## Results for crystals that contain antimony: minimum direct gap and volume per atom

We calculated the minimum direct gap and volume per atom of 15 crystals that contain antimony with RPBE, using GPAW, and collect the values below. The mean atomic mass listed here is derived from the formula rather than calculated. Some of these crystals exist only on paper, and calculations like these cannot show which of them can be made.

| crystal | structure | minimum direct gap (eV) | mean atomic mass (u) | volume per atom (Å³) |
|---|---|---|---|---|
| Li3Sb | P6_3/mmc | 1.8 | 36 | 20.50 |
| NaSbF4 | R-3m | 3.7 | 37 | 15.73 |
| B2SbAs | P-4m2 | 1.0 | 55 | 16.37 |
| Al2InSbP2 | I-4m2 | 0.9 | 59 | 26.10 |
| Al2SbAs | P-4m2 | 0.8 | 63 | 27.34 |
| Al2SbAs | P3m1 | 0.3 | 63 | 27.37 |
| Al3GaSb2As2 | Fmm2 | 0.5 | 68 | 27.46 |
| Al2InSbAs2 | I-4m2 | 0.5 | 73 | 28.26 |
| AlSb | wurtzite | 1.0 | 74 | 30.85 |
| Al5InSb6 | P3m1 | 0.6 | 82 | 31.88 |
| GaAlSb2 | P-4m2 | 0.3 | 85 | 30.91 |
| Al2InSb3 | I-4m2 | 0.5 | 89 | 32.83 |
| Al2InSb3 | P3m1 | 0.4 | 89 | 32.93 |
| Pb2SbCl | P3m1 | 0.7 | 143 | 40.06 |
| Pb2SbBr | P3m1 | 0.7 | 154 | 41.96 |

At the top of the volume per atom range stands Pb2SbBr with 41.96 Å³. At the bottom stands NaSbF4 with 15.73 Å³. In most pairs of crystals, the one with the larger volume per atom also has the higher mean atomic mass. An exception appears between Li3Sb (volume per atom 20.50 Å³, mean atomic mass 36 u) and NaSbF4 (volume per atom 15.73 Å³, mean atomic mass 37 u). The volume per atom is larger for Li3Sb, but its mean atomic mass is lower.